The table lists the Debye temperature and minimum optical phonon frequency of 11 crystals that contain titanium, calculated with rigid-ion Morse in LAMMPS.

```
crystal,structure,elastic Debye temperature (K),min. optical phonon at Γ (cm⁻¹)
TiSiO4,Pmmm,878.1,-123
TiO2,rutile,844.3,225
CaMgTi2O6,Imm2,742.4,82
TiSnO4,Cmmm,691.4,196
Sc2Ti2O7,Fd-3m,661.7,-120
Ca2TiSnO6,Fm-3m,650.8,-190
BaCa2Ti3O9,Cmmm,649.5,77
MgTi2CoO6,R3,633.2,166
SrSc2TiO6,R3,590.9,134
BaCaTiO4,I4mm,415.9,92
Ba4TiSnO8,C2/m,360.7,91
```

In this table, minimum optical phonon frequency and Debye temperature show no clear relation.

Any negative phonon frequency in the table is an imaginary one, and its presence means that this form of the structure is not stable.